**Calculated lattice parameter a, Fermi velocity and density of states near the Fermi level of crystals with the hcp structure**

SCAN calculations in VASP 6.6.1 gave the lattice parameter a, Fermi velocity and density of states near the Fermi level listed here for 12 crystals with the hcp structure.

| crystal | a (Å) | mean Fermi velocity (×10⁵ m/s) | DOS within 0.2 eV of the Fermi level (states/eV per atom) |
|---|---|---|---|
| In | 3.4120 | 14.01 | 0.5 |
| Au | 2.8447 | 13.57 | 0.3 |
| Lu | 3.4772 | 3.24 | 1.6 |
| Zn | 2.5774 | 15.39 | 0.2 |
| Ru | 2.6806 | 7.22 | 0.7 |
| Ag | 2.8901 | 13.43 | 0.3 |
| Ni | 2.4315 | 3.62 | 1.1 |
| Al | 2.8000 | 15.22 | 0.4 |
| Tc | 2.7270 | 5.44 | 1.0 |
| Co | 2.4545 | 3.66 | 0.8 |
| Sc | 3.3354 | 2.36 | 1.9 |
| Cd | 2.9636 | 14.10 | 0.2 |

The lattice parameter a does not follow the density of states near the Fermi level in any clear way here. At the extremes of lattice parameter a stand Lu with 3.4772 Å and Ni with 2.4315 Å.